With PBE in VASP, we calculate the formation energy and mean nearest-neighbour distance of 10 crystals that contain molybdenum and list them below.

| crystal | structure | formation energy (eV/atom) | mean nearest-neighbour distance (Å) |
|---|---|---|---|
| Sr2TiMoO6 | P4/mmm | -2.7966 | 2.132 |
| Cr3MoO8 | Cmmm | -1.9606 | 1.930 |
| TaNb2MoP4 | P-6m2 | -0.9102 | 2.513 |
| MnMoB2 | I4_1md | -0.4709 | 2.036 |
| TiMoS5 | Pm | -0.4461 | 2.330 |
| CrMo5N6 | P-3m1 | -0.4240 | 2.146 |
| VCo2MoSi2 | P-4m2 | -0.3874 | 2.370 |
| TaMo3C4 | Cmmm | -0.0764 | 2.196 |
| W3Mo | P4_2/mmc | 0.0858 | 2.608 |
| Mo3Sb2 | R-3m | 0.1279 | 2.764 |

The formation energy ranges from -2.7966 eV/atom for Sr2TiMoO6 to 0.1279 eV/atom for Mo3Sb2. On the whole, the crystals with the larger mean nearest-neighbour distance also have the higher formation energy. TaNb2MoP4 and CrMo5N6 break the tendency. The mean nearest-neighbour distance is larger for TaNb2MoP4 (2.513 Å, against 2.146 Å), while the formation energy is lower for TaNb2MoP4 (-0.9102 eV/atom, against -0.4240 eV/atom). Sr2TiMoO6 and CrMo5N6 have nearly the same mean nearest-neighbour distance, 2.132 Å and 2.146 Å, yet their formation energy differs clearly: -2.7966 eV/atom against -0.4240 eV/atom.